### Calculated transverse speed of sound and bulk modulus for crystals that contain antimony

The table below lists 10 crystals that contain antimony with their transverse speed of sound and bulk modulus, all calculated with MACE-MPA-0 in MACE.

```
crystal,transverse speed of sound (km/s),bulk modulus (GPa)
Al2B2SbP3 (Fmm2),3.24,87
AlGa3SbP3 (P3m1),2.91,68
AlSb (Pa-3),2.26,49
AlGa3GeSb2Te (Cm),2.19,48
AlIn2Sb2P (I-4m2),2.16,51
Cu3SbS4 (P-43m),2.01,64
In4SbAs2P (Pmm2),1.97,51
LaRhSb (P-62m),1.85,90
Sn2Sb2O7 (P2_1/c),1.72,33
Cu6SbAsSe8 (Amm2),1.68,54
```

If we compare the transverse speed of sound with the bulk modulus, no consistent pattern appears for these crystals. LaRhSb has the highest bulk modulus of the table, 90 GPa. At the other end is Sn2Sb2O7, with 33 GPa.